Crystals of space group R-3m that contain platinum: calculated formation energy, minimum direct gap, density and lattice parameter a

Here are the formation energy, minimum direct gap, density and lattice parameter a I calculated for 7 crystals of space group R-3m that contain platinum, using PBEsol as implemented in VASP.

| crystal | formation energy (eV/atom) | minimum direct gap (eV) | density (g/cm³) | a (Å) |
|---|---|---|---|---|
| Rb4PdPt | 0.1799 | 1.030 | 4.408 | 5.553 |
| Cs4PdPt | 0.0867 | 0.977 | 5.261 | 5.702 |
| Mg2Pt3O8 | -1.2912 | 1.756 | 8.308 | 6.029 |
| LiPt2S3 | -0.6163 | 0.776 | 7.344 | 7.031 |
| NaPt2S3 | -0.6413 | 1.013 | 6.939 | 7.053 |
| KPt2S3 | -0.7120 | 1.199 | 6.372 | 7.075 |
| PtPbF6 | -1.7699 | 2.028 | 7.922 | 7.288 |

The minimum direct gap and the formation energy broadly run against each other here, so that a larger minimum direct gap usually comes with a lower formation energy. An example that does not follow the pattern is Rb4PdPt, whose minimum direct gap of 1.030 eV exceeds the 0.776 eV of LiPt2S3, while the formation energy of Rb4PdPt (0.1799 eV/atom) is higher than that of LiPt2S3 (-0.6163 eV/atom).